Calculated Debye temperature, elastic constant C11 and birefringence of crystals that contain lanthanum

Calculations with PBEsol, performed in VASP, provide the Debye temperature, elastic constant C11 and birefringence of 8 crystals that contain lanthanum, which are shown in the table.

```
crystal     structure  elastic Debye temperature (K)  C11 (GPa)  birefringence, extraordinary less ordinary index
Ba2LaTaO6       Fm-3m                         347.12     272.03                                              0.00
KLaHf2O6       P4/mmm                         493.69     345.80                                             -0.04
LaCuO2           R-3m                         285.49     164.90                                             -0.12
La2ZnO4        I4/mmm                         410.59     250.20                                              0.15
La2ZrPbO6         R-3                         334.26     205.76                                             -0.12
KLaTi2O6       P4/mmm                         659.56     333.44                                              0.01
CaLaTiAlO6      F-43m                         706.65     347.18                                              0.00
La2CdSiO6         R-3                         365.72     251.88                                             -0.08
```

The Debye temperature and the birefringence tend to rise together: most crystals with a higher Debye temperature also have a higher birefringence. A case that does not fit is that of CaLaTiAlO6 and La2ZnO4. The Debye temperature is 706.65 K for CaLaTiAlO6 and 410.59 K for La2ZnO4, and the birefringence is 0.00 and 0.15, so the crystal with the higher Debye temperature here has the lower birefringence.